# Crystals that contain silicon: band gaps

For 7 crystals that contain silicon, the band gaps were calculated with G0W0@PBE, using VASP, and are given below. The calculations used structures previously relaxed with r2SCAN. The column of mean atomic mass was derived from the formulas alone.

| crystal | band gap (eV) | mean atomic mass (u) |
|---|---|---|
| SiGe (P-3m1) | 0.6 | 50.36 |
| SiGe (I2_12_12_1) | 0.9 | 50.36 |
| SiSn3O8 (Immm) | 3.3 | 42.68 |
| TiSi3O8 (P2/m) | 3.3 | 21.68 |
| SnSiO4 (F-43m) | 6.2 | 35.13 |
| SiO2 (rutile) | 8.4 | 20.03 |
| SiO2 (Fd-3m) | 8.5 | 20.03 |

The calculated band gap was largest for SiO2 (Fd-3m) (8.5 eV) and smallest for SiGe (P-3m1) (0.6 eV). In most cases, a higher mean atomic mass went with a smaller band gap. One counterexample was SnSiO4, whose mean atomic mass of 35.13 u was higher than that of TiSi3O8, at 21.68 u. Its band gap, 6.2 eV, was nevertheless larger than the 3.3 eV found for TiSi3O8.